The shear modulus, Poisson's ratio, elastic constant C11 and minimum optical phonon frequency of crystals of space group P-3m1 from calculation

We calculated the shear modulus, Poisson's ratio, elastic constant C11 and minimum optical phonon frequency of 10 crystals of space group P-3m1 with PBEsol, using VASP, and collected the results in the table below.

| crystal | shear modulus (GPa) | Poisson's ratio | C11 (GPa) | min. optical phonon at Γ (cm⁻¹) |
|---|---|---|---|---|
| CsAu3O2 | 4.03 | 0.3520 | 27.78 | 29 |
| CdAuSn2 | 17.67 | 0.3697 | 85.98 | 58 |
| SrAg2Se2 | 17.15 | 0.3634 | 91.98 | 50 |
| PdPtSe2 | 9.79 | 0.4652 | 152.53 | 56 |
| CaBe2As2 | 48.42 | 0.2343 | 162.56 | 84 |
| Sc3C2I | 70.37 | 0.2207 | 235.91 | 72 |
| Sc3C2Cl | 73.10 | 0.2266 | 252.19 | 109 |
| Hf2TeN2 | 77.18 | 0.2846 | 266.38 | 96 |
| Ti2NCl | 72.61 | 0.2763 | 280.36 | 101 |
| AlGa2N3 | 169.55 | 0.2170 | 521.82 | 140 |

The Poisson's ratio ranged from 0.2170 for AlGa2N3 to 0.4652 for PdPtSe2. Across the table, the shear modulus mostly decreased where the Poisson's ratio increased. Against this tendency, the Poisson's ratio of Hf2TeN2 (0.2846) exceeded that of Sc3C2I (0.2207), while the shear modulus of Hf2TeN2, at 77.18 GPa, was higher than that of Sc3C2I, at 70.37 GPa. The crystals Sc3C2I and AlGa2N3 had nearly the same Poisson's ratio (0.2207 and 0.2170) but clearly different values of shear modulus (70.37 GPa and 169.55 GPa).